Films that contain aluminium and their density of states near the Fermi level and net spin moment per atom

Each row is one of 16 films that contain aluminium. The columns give the density of states near the Fermi level and net spin moment per atom. These were calculated in the unnamed plane-wave code with r2SCAN.

\begin{tabular}{lrrrr}
\hline
crystal & crystal structure & film & DOS within 0.2 eV of the Fermi level (states/eV per atom) & net moment per atom (μB) \\
\hline
MnAlCo2(110) & Heusler & 4.0 Å & 0.498 & 1.63 \\
AlGaFe3(10-11) & R-3m & 8.3 Å & 0.526 & 1.43 \\
Mn5Zn2Al3Co10(110) & – & 10 Å, Zn at the surface & 0.687 & 1.36 \\
AlGa2Fe4(001) & – & 10 Å, Ga at the surface & 0.335 & 1.34 \\
Al3Fe4(001) & – & 10 Å, Al at the surface & 0.311 & 1.32 \\
Mn5Al3Co10Si2(110) & – & 10 Å, Si at the surface & 0.376 & 1.30 \\
MnAl2Ni(110) & P4/mmm & 7.9 Å & 0.464 & 0.80 \\
Ti2Al3(111) & – & 12 Å, Ti at the surface & 0.584 & 0.53 \\
AlCoAgIr(110) & – & 8 Å, Ag at the surface & 0.450 & 0.44 \\
Al4Co3Ni2Ru3(100) & P2/m & 18.2 Å & 0.768 & 0.40 \\
TiAl2Cu3(100) & – & 11 Å, Ti at the surface & 0.392 & 0.33 \\
TaAlCo2(110) & Heusler & 6.2 Å & 0.584 & 0.29 \\
Al4Co2Cu3(100) & – & 9 Å, Co at the surface & 0.375 & 0.26 \\
Ti3Al3Cu3Ir(11-20) & – & 8 Å, Ti at the surface & 0.633 & 0.24 \\
Al2CoCu(110) & P4/mmm & 10.1 Å & 0.333 & 0.20 \\
Al2CoAg(110) & P4/mmm & 8.1 Å & 0.371 & 0.20 \\
\hline
\end{tabular}

The density of states near the Fermi level and the net spin moment per atom show no clear relation in this table. For AlGa2Fe4(001), the density of states near the Fermi level is 0.335 states/eV per atom and the net spin moment per atom is 1.34 μB. For Al2CoCu(110), they are 0.333 states/eV per atom and 0.20 μB. So the density of states near the Fermi level matches closely, but the net spin moment per atom clearly differs. Split the table into the 3 crystals that contain iron and the rest. The mean net spin moment per atom is 1.36 μB for the first group and 0.61 μB for the second.